**Computed effective hole mass, maximum zone-centre phonon frequency without LO shift and minimum optical phonon frequency of crystals of three elements**

Below are 7 crystals of three elements. Their effective hole mass, maximum zone-centre phonon frequency without LO shift and minimum optical phonon frequency come from rVV10 calculations carried out in the unnamed plane-wave code.

```
crystal            hole mass (mₑ)  max. phonon at Γ, no LO shift (cm⁻¹)  min. optical phonon at Γ (cm⁻¹)
ZrPt3S8 (P-3m1)               0.9                                 328.0                          −109.83
C4S3Cl4 (P-1)                 3.4                                1375.5                            42.43
Ge2As2Te5 (P-3m1)             0.1                                 176.0                           −76.28
Ge2TeSe (Pmc2_1)              0.5                                 194.1                            16.67
MnZnCl4 (C2/m)                1.5                                 245.6                            63.94
SnPb2I6 (P-3m1)               0.7                                 136.9                            15.84
In2ICl (Amm2)                 0.3                                 117.8                           −25.47
```

C4S3Cl4 has the largest effective hole mass in the table, 3.4 mₑ, and Ge2As2Te5 the smallest, 0.1 mₑ. The maximum zone-centre phonon frequency without LO shift and the effective hole mass tend to rise together: a higher maximum zone-centre phonon frequency without LO shift usually means a larger effective hole mass. The tendency does not hold for ZrPt3S8 and MnZnCl4. Although ZrPt3S8 has the higher maximum zone-centre phonon frequency without LO shift, 328.0 cm⁻¹ compared with 245.6 cm⁻¹, its effective hole mass of 0.9 mₑ is smaller than the 1.5 mₑ of MnZnCl4. Of the crystals listed, 3 contain chlorine. Their mean effective hole mass is 1.7 mₑ, compared with 0.6 mₑ for the others. Negative numbers in the phonon table are not real frequencies but imaginary ones. Their presence shows that the crystal is unstable in this form.